Band gaps across crystals that contain tin

For 16 crystals that contain tin, the table gives band gaps. Everything in it was computed with LDA in ABINIT 10.8.3. The structures themselves come from an earlier relaxation with rev-vdW-DF2, not with the method used here. The mean atomic mass isn't a calculated result. It follows directly from the formula.

| crystal | structure | band gap (eV) | mean atomic mass (u) |
|---|---|---|---|
| MgSnO2 | P4mm | 1.581 | 44 |
| ZnGe2SnO4 | I4mm | 0.772 | 49 |
| SnF2 | P2_12_12_1 | 3.255 | 52 |
| GeSnO2 | Cmc2_1 | 1.435 | 56 |
| GeSn3O4 | Cm | 1.301 | 62 |
| GeSnS2 | Cmc2_1 | 0.707 | 64 |
| SnO | Pmn2_1 | 1.356 | 67 |
| SnO | P4/nmm | 0.187 | 67 |
| CdSnS2 | P4mm | 0.000 | 74 |
| SnS | P6_3mc | 0.000 | 75 |
| Ge3SnBr8 | P-6m2 | 1.621 | 81 |
| SnSe | P4/nmm | 0.000 | 99 |
| SrSnI2Br2 | R3m | 1.882 | 103 |
| Ca3SnI8 | P3m1 | 1.988 | 105 |
| CdSnTe2 | P4mm | 0.000 | 122 |
| SnPbI4 | R-3m | 1.783 | 139 |

For the 3 crystals that contain sulfur, the mean band gap is 0.236 eV. For all the others it is 1.320 eV. As far as this table goes, the mean atomic mass doesn't follow the band gap in any consistent way.